Electron affinity and band gap of films that contain sulfur

We report here the electron affinity and band gap of 7 films that contain sulfur, each calculated with LAK in VASP. All calculations were performed on structures relaxed beforehand with r2SCAN.

| crystal | crystal structure | film | electron affinity (eV) | band gap (eV) |
|---|---|---|---|---|
| Li2S(11-20) | P6_3/mmc | 9.7 Å | 1.684 | 3.70 |
| Na4SeS(101) | P4/mmm | 11.5 Å | 1.427 | 2.84 |
| K2S(111) | antifluorite | 17.2 Å | 0.966 | 2.45 |
| PbS(001) | rock salt | 11.8 Å | 2.582 | 2.06 |
| KSbS2(001) | C2/c | 5.8 Å | 3.209 | 1.79 |
| HfSnS4(110) | Imma | 10.3 Å | 4.930 | 1.61 |
| CuAgS(010) | Cmcm | 13.4 Å | 4.249 | 0.67 |

There is a clear tendency for the electron affinity to be smaller in crystals whose band gap is larger. Exceptions do occur. Li2S(11-20) has a larger band gap than K2S(111) (3.70 eV against 2.45 eV), yet its electron affinity is larger (1.684 eV against 0.966 eV). Of all entries, Li2S(11-20) has the largest band gap (3.70 eV) and CuAgS(010) the smallest (0.67 eV).